### The band gaps of crystals of space group P31m

For 9 crystals of space group P31m, the band gaps were calculated with r2SCAN using the unnamed plane-wave code and are given below. Before these calculations, each structure was relaxed with PBE. The mean atomic mass comes straight from the formula. It is not an output of the calculations.

| crystal | mean atomic mass (u) | band gap (eV) |
|---|---|---|
| PtBi2 | 204.35 | 0.00 |
| PtPb2 | 203.16 | 0.00 |
| Ga6Sb3AsP2 | 76.71 | 0.00 |
| Ga5InAs3P3 | 65.09 | 0.79 |
| Zr3HfNb2C3N3 | 59.67 | 0.00 |
| Mg2Zn3SnSe3S3 | 58.05 | 1.15 |
| Al5InN6 | 27.81 | 3.43 |
| Al5BN6 | 19.15 | 5.00 |
| AlB5N6 | 13.76 | 5.73 |

In this table, 3 crystals contain aluminium. Their mean band gap is 4.72 eV. The remaining crystals average 0.32 eV. A rough rule holds in this set. A higher mean atomic mass tends to come with a smaller band gap. Treat it as a tendency only. Here is a case that breaks the rule. Ga5InAs3P3 has a mean atomic mass of 65.09 u, Zr3HfNb2C3N3 one of 59.67 u. So the mean atomic mass is higher for Ga5InAs3P3. Its band gap is 0.79 eV, though, and that is larger than 0.00 eV for Zr3HfNb2C3N3.